The table lists the volume per atom and density of states near the Fermi level of 11 crystals of two elements. All values were calculated with PBEsol in the unnamed plane-wave code.

```json
[
  {"crystal": "SnSe (CsCl type)", "volume per atom (Å³)": 23.33, "DOS within 0.2 eV of the Fermi level (states/eV per atom)": 0.507},
  {"crystal": "PtTe (WC type)", "volume per atom (Å³)": 22.03, "DOS within 0.2 eV of the Fermi level (states/eV per atom)": 0.587},
  {"crystal": "GaSe (I4/mmm)", "volume per atom (Å³)": 19.91, "DOS within 0.2 eV of the Fermi level (states/eV per atom)": 0.217},
  {"crystal": "ZrS (NiAs type)", "volume per atom (Å³)": 17.10, "DOS within 0.2 eV of the Fermi level (states/eV per atom)": 0.391},
  {"crystal": "HfSi2 (Cmcm)", "volume per atom (Å³)": 15.87, "DOS within 0.2 eV of the Fermi level (states/eV per atom)": 0.221},
  {"crystal": "TaAl2 (Cmmm)", "volume per atom (Å³)": 15.82, "DOS within 0.2 eV of the Fermi level (states/eV per atom)": 0.453},
  {"crystal": "Ga2Ni (P-3m1)", "volume per atom (Å³)": 13.84, "DOS within 0.2 eV of the Fermi level (states/eV per atom)": 0.429},
  {"crystal": "IrRu (P3m1)", "volume per atom (Å³)": 13.69, "DOS within 0.2 eV of the Fermi level (states/eV per atom)": 0.865},
  {"crystal": "NiCu5 (C2/m)", "volume per atom (Å³)": 11.11, "DOS within 0.2 eV of the Fermi level (states/eV per atom)": 0.445},
  {"crystal": "VN (P-62m)", "volume per atom (Å³)": 9.03, "DOS within 0.2 eV of the Fermi level (states/eV per atom)": 0.278},
  {"crystal": "VC (Cmcm)", "volume per atom (Å³)": 8.17, "DOS within 0.2 eV of the Fermi level (states/eV per atom)": 0.511}
]
```

- The volume per atom ranges from 8.17 Å³ for VC to 23.33 Å³ for SnSe.
- In this table, knowing the volume per atom does not tell us much about the density of states near the Fermi level.
- Ga2Ni and IrRu are almost alike in volume per atom, with 13.84 Å³ and 13.69 Å³. In density of states near the Fermi level they are clearly apart, with 0.429 states/eV per atom and 0.865 states/eV per atom.